Results for films with (0001) faces: work function and mean nearest-neighbour distance

LDA calculations in SIESTA give the work function and mean nearest-neighbour distance shown below for 11 films with (0001) faces.

| crystal | crystal structure | film | work function (eV) | mean nearest-neighbour distance (Å) |
|---|---|---|---|---|
| Cu(0001) | – | 14 Å, Cu at the surface | 5.121 | 2.4689 |
| Rh2O3(0001) | R-3c | 4.7 Å | 5.452 | 1.9299 |
| In3Ag3Au2(0001) | – | 10 Å, In at the surface | 4.301 | 2.8803 |
| Co2Cu5(0001) | – | 14 Å, Co at the surface | 5.278 | 2.4611 |
| Co3Cu2(0001) | – | 10 Å, Cu at the surface | 5.182 | 2.4145 |
| Mg3Ni2O5(0001) | – | 11 Å, Ni at the surface | 5.237 | 2.0188 |
| ReTc(0001) | – | 9 Å, Re at the surface | 5.005 | 2.5875 |
| Ag3Au(0001) | – | 10 Å, Ag at the surface | 4.958 | 2.8250 |
| Co3Pd2(0001) | – | 10 Å, Pd at the surface | 5.413 | 2.4205 |
| Tl(0001) | – | 14 Å, Tl at the surface | 3.687 | 3.2730 |
| Sb(0001) | R-3m | 14.7 Å | 4.356 | 2.9194 |

A larger mean nearest-neighbour distance mostly goes with a smaller work function. This does not hold for Co2Cu5(0001) and Co3Cu2(0001). Although Co2Cu5(0001) has the larger mean nearest-neighbour distance (2.4611 Å against 2.4145 Å), its work function of 5.278 eV is larger than the 5.182 eV of Co3Cu2(0001). Of all entries, Tl(0001) has the largest mean nearest-neighbour distance, at 3.2730 Å, and Rh2O3(0001) the smallest, at 1.9299 Å.